## Crystals of space group F-43m: density of states at the Fermi level, density, formation energy and lattice parameter a

We calculate the density of states at the Fermi level, density, formation energy and lattice parameter a of 8 crystals of space group F-43m with PBE in VASP, and the following table reports the results.

```
crystal   DOS at the Fermi level (states/eV per atom)  density (g/cm³)  formation energy (eV/atom)  a (Å)
ZrMnAlCo                                         1.32             6.84                      -0.314  6.085
TaMnAlNi                                         0.81             9.97                      -0.320  5.984
MgTiTlAg                                         0.70             8.12                       0.062  6.799
MgZrTlAg                                         0.43             8.38                      -0.042  6.973
MgHfTlAg                                         0.35            10.22                       0.047  6.943
MgScTlAg                                         0.40             7.50                      -0.249  6.964
ZnFeCoSi                                         1.25             7.17                       0.025  5.777
CaGa5                                            0.60             5.20                      -0.189  7.917
```

The table shows a general tendency for the lattice parameter a to drop as the density of states at the Fermi level grows. Compare CaGa5 with MgHfTlAg. The density of states at the Fermi level of CaGa5 is higher (0.60 states/eV per atom against 0.35 states/eV per atom), while its lattice parameter a is larger (7.917 Å against 6.943 Å). We see a steady fall in the density of states at the Fermi level when a single element moves down its group: MgTiTlAg 0.70 states/eV per atom, MgZrTlAg 0.43 states/eV per atom, MgHfTlAg 0.35 states/eV per atom. PBE tends to overestimate volumes a little, so the densities it gives are slightly lower than measured. Calculations of this kind do not show whether all of these crystals can be made. Some of them exist only on paper.